The following table holds calculated change in volume per atom, gap between filled and empty levels and maximum atomic spin moment for 8 point defects in crystals that contain hafnium. The calculations used r2SCAN and were run in VASP 6.6.1.

| crystal | crystal structure | defect | change in volume (%) | gap between filled and empty levels (eV) | max. spin moment of an atom (μB) |
|---|---|---|---|---|---|
| HfO2 | Pca2_1 | 25% Y | 5.69 | 0.00 | 0.25 |
| HfTiO4 | C2/m | 16.7% Bi | 3.38 | 0.44 | 0.19 |
| HfSiC2 | R3m | La-doped, cell of 28 atoms | 2.93 | 0.80 | 0.39 |
| Hf3Ge3N8 | Imm2 | 12.5% C | 2.68 | 0.15 | 0.32 |
| Zr2HfTiO8 | I-4 | Sb-doped, cell of 48 atoms | 1.13 | 0.39 | 0.25 |
| BaHf2PbO6 | Pmm2 | 4.17% N | 0.65 | 0.97 | 0.51 |
| ZrHfO4 | Pc | 6.25% N | 0.64 | 1.19 | 0.51 |
| Ba2HfO4 | I4/mmm | V-doped, cell of 35 atoms | -1.81 | 1.09 | 0.97 |

The change in volume per atom ranges from -1.81 % for V-doped Ba2HfO4 to 5.69 % for HfO2 with 25% Y. On the whole, a larger change in volume per atom goes with a smaller maximum atomic spin moment. La-doped HfSiC2 and Sb-doped Zr2HfTiO8 depart from this pattern. The change in volume per atom is larger for La-doped HfSiC2 (2.93 %) than for Sb-doped Zr2HfTiO8 (1.13 %), yet the maximum atomic spin moment of La-doped HfSiC2, at 0.39 μB, is larger than the 0.25 μB found for Sb-doped Zr2HfTiO8.